We look at 15 crystals of space group Cmmm that contain oxygen in this table. The columns hold the volume per atom and formation energy. Every value was calculated with SevenNet using SevenNet-0.

```
crystal     volume per atom (Å³)  formation energy (eV/atom)
Hf3GeO8                   10.582                       -2.87
TiTaO4                    11.463                       -2.90
Nb2IrRuO8                 11.615                       -1.75
TiSnO4                    11.656                       -2.37
HfNbO4                    12.592                       -2.96
NbInO4                    12.899                       -2.16
Sr3HfTi2O9                12.930                       -3.25
ZrTi2Pb3O9                13.410                       -2.35
Sr3Zr2TiO9                14.011                       -3.20
ZrSn2Pb3O9                14.376                       -1.75
Cs3TaNb2O9                14.385                       -2.29
Nb2O5                     14.423                       -2.55
Ba3ZrSn2O9                14.932                       -2.59
Ba3Zr2HfO9                15.211                       -3.32
GeSnS2O2                  16.237                       -0.76
```

In this set, GeSnS2O2 has the largest volume per atom: 16.237 Å³. Hf3GeO8 lies at the other end, with 10.582 Å³. Now compare formation energy and volume per atom. In this table there is no clear relation between them. In this table, 5 crystals contain zirconium. Their mean volume per atom is 14.388 Å³. The remaining crystals average 12.878 Å³.